### Effective electron mass and minimum direct gap of crystals of three elements

For 13 crystals of three elements the table gives effective electron mass and minimum direct gap, each value calculated at the LDA level with VASP. Before any of this, the structures had been relaxed with a different method, PBEsol.

| crystal | electron mass (mₑ) | minimum direct gap (eV) |
|---|---|---|
| ZrTiO4 (Pmn2_1) | 0.92 | 3.3 |
| ScAgO2 (R3m) | 0.46 | 1.9 |
| Cs4ZnCl6 (Im-3m) | 0.48 | 3.8 |
| Ti2N2O (Cmc2_1) | 0.90 | 2.1 |
| Zn2Ga2O5 (P6_3/mmc) | 0.20 | 1.1 |
| NbCoPb (half-Heusler) | 1.28 | 1.2 |
| ScBN2 (P-4m2) | 0.66 | 0.5 |
| La2Ti2O7 (Fd-3m) | 0.88 | 2.8 |
| Ba3Pb2O7 (I4/mmm) | 0.31 | 0.8 |
| Li2GeO3 (Cmc2_1) | 0.52 | 3.8 |
| K4Br3Cl (Im-3m) | 0.33 | 3.9 |
| Ba3Sc2O6 (I4/mmm) | 1.03 | 1.9 |
| ZrTiO4 (Pnc2) | 2.55 | 3.1 |

As far as this table goes, the minimum direct gap and the effective electron mass have no clear connection. If you run down the column, K4Br3Cl has the largest minimum direct gap at 3.9 eV, and ScBN2 has the smallest at 0.5 eV. The mean minimum direct gap is 1.4 eV for the 3 crystals that contain scandium and 2.6 eV for all the rest.